Calculated formation energy and band gap of crystals that contain lutetium

Using LDA in VASP 6.6.1, we obtain the formation energy and band gap of 14 crystals that contain lutetium. The table below lists the results. The mean atomic mass in the table is not a result of the calculations but follows from the formula. LDA tends to give band gaps below the measured values.

| crystal | structure | formation energy (eV/atom) | mean atomic mass (u) | band gap (eV) |
|---|---|---|---|---|
| Lu2O3 | R-3c | −4.102 | 79.6 | 4.5 |
| LaLuO3 | R-3c | −3.826 | 72.4 | 3.8 |
| LuSc2BiO6 | P4/mmm | −2.885 | 57.0 | 1.3 |
| LaLu3N4 | Pm-3m | −1.949 | 90.0 | 0.0 |
| Lu2Au2GeSn | P3m1 | −0.799 | 155.9 | 0.0 |
| LuTi2BiO6 | P4/mmm | −2.899 | 57.6 | 0.0 |
| Lu2GaP3 | P-6m2 | −0.906 | 85.4 | 0.0 |
| LuIn3 | Cu3Au type | −0.428 | 129.9 | 0.0 |
| LuPtBi | half-Heusler | −1.008 | 193.0 | 0.0 |
| Lu2TaN3O | Immm | −1.937 | 84.1 | 0.0 |
| Lu2Fe3NiB4C2 | C222 | −0.455 | 53.6 | 0.0 |
| LuY | WC type | 0.012 | 131.9 | 0.0 |
| LaLu3B | Pm-3m | 0.036 | 134.9 | 0.0 |
| LuYN2 | P4/mmm | −2.178 | 73.0 | 0.0 |

- The formation energy is highest for LaLu3B, at 0.036 eV/atom, and lowest for Lu2O3, at −4.102 eV/atom.
- The formation energy and the band gap largely run against each other: a higher formation energy usually comes with a smaller band gap.
- An exception is LuSc2BiO6: its formation energy of −2.885 eV/atom is higher than that of LuTi2BiO6 (−2.899 eV/atom), while its band gap of 1.3 eV is larger than that of LuTi2BiO6 (0.0 eV).